The table summarizes the formation energy and volume per atom computed for 10 crystals of space group P6/mmm, using the MACE-MPA-0 method as implemented in MACE. Unlike the other quantities, the mean atomic mass is fixed by the chemical formula and requires no calculation.

| crystal | mean atomic mass (u) | formation energy (eV/atom) | volume per atom (Å³) |
|---|---|---|---|
| CeYCo6B4 | 52.2 | −0.4835 | 10.9 |
| CaCu5 | 59.6 | −0.1276 | 15.4 |
| FeGe | 64.2 | −0.1291 | 14.2 |
| HfC2 | 67.5 | 0.7010 | 9.2 |
| WSi2 | 80.0 | 0.2989 | 13.8 |
| ScRh5 | 93.3 | −0.1630 | 16.6 |
| MgGa6Ir6 | 122.8 | −0.2740 | 16.1 |
| BaNbIr6Si4 | 124.7 | −0.3804 | 16.5 |
| KFe2Hg9 | 163.0 | 0.1806 | 26.2 |
| LaPt5 | 185.7 | −0.7688 | 19.1 |

Among the crystals listed, KFe2Hg9 exhibits the largest volume per atom, at 26.2 Å³, while HfC2 exhibits the smallest, at 9.2 Å³. Crystals with a larger volume per atom tend to show a higher mean atomic mass as well. One counterexample is found in CaCu5, whose volume per atom is larger than that of HfC2 (15.4 Å³ against 9.2 Å³) while its mean atomic mass is lower (59.6 u against 67.5 u).